The table below listed the work function, mean nearest-neighbour distance and maximum atomic spin moment of 8 films with (100) faces that contain oxygen, all calculated with PBE in Quantum ESPRESSO 7.5.

```
crystal,crystal structure,film,work function (eV),mean nearest-neighbour distance (Å),max. spin moment of an atom (μB)
TiNbO4(100),I-4m2,7.8 Å,3.818,1.89,0.0
VWO4(100),Cmmm,13.3 Å,4.670,1.90,1.3
TiVO4(100),I-4m2,7.5 Å,4.707,1.83,0.8
TaCrO4(100),Cmmm,13.0 Å,4.967,1.92,2.3
VO2(100),rutile,11.5 Å,5.823,1.86,1.0
V2SO3(100),–,"9 Å, S at the surface",5.893,1.92,1.0
VMnO4(100),Cmmm,6.4 Å,6.266,1.82,2.5
MnO2(100),rutile,6.7 Å,6.825,1.86,2.5
```

The table showed a tendency for the work function to be larger in crystals whose maximum atomic spin moment was larger. Comparing TaCrO4(100) with V2SO3(100) gave a counterexample. The maximum atomic spin moment of TaCrO4(100), 2.3 μB, was larger than that of V2SO3(100), 1.0 μB, whereas its work function, 4.967 eV, was smaller than the 5.893 eV found for V2SO3(100). At one end of the range stood MnO2(100), with a work function of 6.825 eV, the largest work function in the table. At the other end stood TiNbO4(100), with 3.818 eV.